Below are the band gaps of 16 crystals that contain selenium. They were calculated with LAK. The program was VASP 6.6.1. All structures had already been relaxed with r2SCAN. This is a different method from the one used for the values. Unlike the other columns, the mean atomic mass does not come from the calculations. It is read off the formula.

```
crystal,band gap (eV),mean atomic mass (u)
Na3SeO4F (I4/mcm),4.47,25.66
Ba2CdSe3 (Pnma),2.51,104.00
Zn2CdSe3 (Cmc2_1),1.99,80.01
MgZn5TeSe3S2 (Pm),1.70,64.99
Cd4TeSeS2 (Cm),1.10,90.04
Cd3Te2Se (Cm),1.03,111.90
Cd7HgSe8 (P3m1),0.89,101.20
Tl2SeS (Ima2),0.83,129.95
BiSbTe2Se (Cm),0.73,132.98
Mg2GeSnSe6 (R3),0.66,71.38
Mg3SiSe (P3m1),0.34,35.99
SiSeS (P4/mbm),0.00,46.37
TeSe3 (P4/mmm),0.00,91.13
Zr2HfSe6 (P-3m1),0.00,92.75
TeSe3 (Fmmm),0.00,91.13
Sn3TeSe2 (P2/m),0.00,106.95
```

No clear link between the mean atomic mass and the band gap appears in this table.